**Electron affinity, band gap and ionisation energy of films with (10-10) faces**

For 8 films with (10-10) faces, the table gives the electron affinity, band gap and ionisation energy as calculated with PBEsol in VASP.

```
crystal,crystal structure,film,electron affinity (eV),band gap (eV),ionisation energy (eV)
BaCl2(10-10),P-62m,13.8 Å,2.232,4.619,6.85
MgSe(10-10),wurtzite,18.3 Å,3.732,2.502,6.23
ZnS(10-10),wurtzite,6.6 Å,3.579,2.377,5.96
Zn2CdSe3(10-10),P6_3mc,3.5 Å,3.643,1.921,5.56
SnC(10-10),wurtzite,"9.2 Å, H-capped",2.607,1.886,4.49
SiSn(10-10),P-3m1,"3.7 Å, H-capped",3.358,1.512,4.87
AlGaCu2O4(10-10),P-3m1,10.1 Å,4.070,0.974,5.04
InN(10-10),wurtzite,12.3 Å,4.980,0.216,5.20
```

The band gap ranges from 0.216 eV for InN(10-10) to 4.619 eV for BaCl2(10-10). In most cases, a higher ionisation energy goes together with a larger band gap. One departure is seen for InN(10-10), whose ionisation energy of 5.20 eV is higher than the 4.49 eV of SnC(10-10), while its band gap of 0.216 eV is smaller than the 1.886 eV of SnC(10-10).